Below are 9 crystals of space group Cm that contain tellurium. Their formation energy and minimum direct gap were calculated with PBEsol. The program was GPAW. The mean atomic mass was not calculated. It is taken from the formula.

```
crystal      formation energy (eV/atom)  minimum direct gap (eV)  mean atomic mass (u)
Ge2SnTe3                        -0.1507                    0.316                107.80
Mg2ZnPbTe4                      -0.5086                    1.539                103.95
ScSbTe2Se                       -0.7185                    0.330                100.18
AlGaTe3                         -0.2543                    0.542                 95.90
In2Sb2Te3S3                     -0.2436                    0.682                 95.21
NaLiY2Te4                       -1.2796                    0.913                 89.77
Mg6Te5Se                        -0.8784                    2.081                 71.90
Zn2Be2Te3S                      -0.4782                    1.278                 70.46
Ge4TeSeS2                       -0.2140                    0.196                 70.15
```

Mg6Te5Se has the largest minimum direct gap, with 2.081 eV. Ge4TeSeS2 has the smallest, with 0.196 eV. Crystals with a larger minimum direct gap mostly have a lower formation energy. An exception is Mg2ZnPbTe4. Its minimum direct gap of 1.539 eV is larger than the 0.913 eV of NaLiY2Te4. Its formation energy of -0.5086 eV/atom is higher than the -1.2796 eV/atom of NaLiY2Te4.